Results for crystals of space group I4/mmm: minimum optical phonon frequency and elastic constant C12

Below, the minimum optical phonon frequency and elastic constant C12 are listed for 6 crystals of space group I4/mmm. These values were obtained from calculations with PBEsol in CP2K 2026.2.

```
crystal,min. optical phonon at Γ (cm⁻¹),C12 (GPa)
K5Sr2Bi3,27.9,10.45
Li3Cl2F,-232.8,12.18
Ba2HfSe2S2,60.9,31.60
SnPb4Te5,18.4,46.97
CaIr2As2,91.2,105.73
NbGe2,160.6,123.11
```

The minimum optical phonon frequency ranges from -232.8 cm⁻¹ for Li3Cl2F to 160.6 cm⁻¹ for NbGe2. Where the elastic constant C12 is higher, the minimum optical phonon frequency is mostly higher too. An exception is seen with Li3Cl2F and K5Sr2Bi3: Li3Cl2F has the higher elastic constant C12 (12.18 GPa against 10.45 GPa), yet its minimum optical phonon frequency (-232.8 cm⁻¹) is lower than that of K5Sr2Bi3 (27.9 cm⁻¹).

Where a phonon frequency is listed as negative in the table, an imaginary frequency is meant. The structure in question is therefore not stable in this form.